In this experiment 15 films that contain sulfur were calculated with LDA in CP2K, and their electron affinity and band gap are set out below.

```
crystal             crystal structure    film  electron affinity (eV)  band gap (eV)
NaBiS2(11-20)                    R-3m   6.0 Å                   4.304            0.3
BiSbTe2S(010)                      Pm  10.5 Å                   4.638            0.4
TiSnS4(110)                      Imma   5.0 Å                   5.427            0.6
Sn2SeS(100)                    Pmn2_1   6.2 Å                   4.491            0.7
CdBiS2Cl(001)                    Pnma  12.5 Å                   4.409            0.9
Ge3TeSeS(010)                      Cm   4.0 Å                   4.037            1.0
Zn3Hg2SeS4(010)                  Imm2   7.9 Å                   4.377            1.0
Pb3SeS2(11-20)                  P-3m1   8.4 Å                   3.744            1.0
PbSnS2(110)                    P4/mmm   5.9 Å                   3.254            1.3
Cd2SeS(11-20)                    P3m1   8.4 Å                   4.387            1.7
ZnCd4Se2S3(100)                  Imm2   6.2 Å                   4.205            1.7
ZrSO(001)                       P2_13   8.5 Å                   3.137            1.9
ZnS(10-10)                   wurtzite  13.1 Å                   3.739            2.2
Zn3Cd2Se2S3(11-20)                R3m   3.9 Å                   3.560            2.5
CdZnS2(11-20)                    P3m1   3.9 Å                   3.670            2.7
```

The largest electron affinity belongs to TiSnS4(110) (5.427 eV) and the smallest to ZrSO(001) (3.137 eV). On the whole, the electron affinity is smaller where the band gap is larger. A departure from this is found for Cd2SeS(11-20) and Ge3TeSeS(010). Although the band gap of Cd2SeS(11-20) is larger (1.7 eV versus 1.0 eV), its electron affinity is larger (4.387 eV versus 4.037 eV).